Crystals of four elements: density and Young's modulus

The table lists 9 crystals of four elements. For each, it gives the density and Young's modulus. All values were calculated with PET-OMat-S in UPET.

```
crystal	density (g/cm³)	Young's modulus (GPa)
PdIrSiGe (Pm)	10.7	181.49
Mn6GaInC2 (R-3m)	7.7	171.90
Ga3InSbN3 (Pmm2)	6.3	135.04
Al2Ga3InN6 (Cm)	5.3	251.60
Y2AlInN4 (P3m1)	4.9	92.39
ZrTi2VSi4 (Cmmm)	4.8	90.82
Ga4Si2SeS (I-4)	4.0	90.06
K3Na3Cu6As4 (Cm)	3.9	28.40
ScAlSeS2 (P2/m)	3.2	78.49
```

- The Young's modulus tends to follow the density. Crystals whose density is higher mostly have a Young's modulus that is higher.
- An exception is Mn6GaInC2 compared with Al2Ga3InN6. Its density is higher: 7.7 g/cm³ versus 5.3 g/cm³. Its Young's modulus is lower: 171.90 GPa versus 251.60 GPa.
- The top value of the Young's modulus belongs to Al2Ga3InN6: 251.60 GPa. The bottom value belongs to K3Na3Cu6As4: 28.40 GPa.
- Group the crystals by whether they contain indium. The 4 that do average 162.73 GPa in Young's modulus. The others average 93.85 GPa.